## Films that contain oxygen: band gap, electron affinity and ionisation energy

This report covers 11 films that contain oxygen. Their band gap, electron affinity and ionisation energy were obtained from MS2 calculations carried out with VASP. Before these calculations, the structures had already been relaxed with r2SCAN.

| crystal | crystal structure | film | band gap (eV) | electron affinity (eV) | ionisation energy (eV) |
|---|---|---|---|---|---|
| GeSnO4(001) | I4_1/a | 10.7 Å | 1.66 | 6.394 | 8.1 |
| SnO2(0001) | P3_221 | 6.3 Å | 1.64 | 6.273 | 7.9 |
| HfSnO4(100) | Cmmm | 13.5 Å | 1.74 | 5.846 | 7.6 |
| SiGeO4(010) | Cmmm | 6.1 Å | 2.98 | 5.221 | 8.2 |
| NaMoO3F(010) | P2_1/m | 7.4 Å | 3.41 | 4.897 | 8.3 |
| NbBiO4(110) | Cmc2_1 | 7.6 Å | 2.63 | 4.223 | 6.9 |
| ZnWO4(010) | P2/c | 11.4 Å | 3.12 | 4.137 | 7.3 |
| NaNO2(010) | Imm2 | 5.4 Å | 3.04 | 3.664 | 6.7 |
| MgO(110) | zinc blende | 11.4 Å | 3.14 | 2.422 | 5.6 |
| KBrO3(11-20) | R3m | 11.9 Å | 4.41 | 2.285 | 6.7 |
| Y2O3(0001) | P-3m1 | 11.6 Å | 4.40 | 2.025 | 6.4 |

The largest electron affinity belongs to GeSnO4(001) (6.394 eV), the smallest electron affinity to Y2O3(0001) (2.025 eV). If you compare two crystals from the table, the one with the larger electron affinity usually has the smaller band gap. Compare NaMoO3F(010) with NaNO2(010). Although NaMoO3F(010) has a larger electron affinity (4.897 eV versus 3.664 eV), its band gap is larger (3.41 eV versus 3.04 eV). Of the crystals in the table, 3 contain tin. Their mean electron affinity is 6.171 eV, while the others have a mean of 3.609 eV.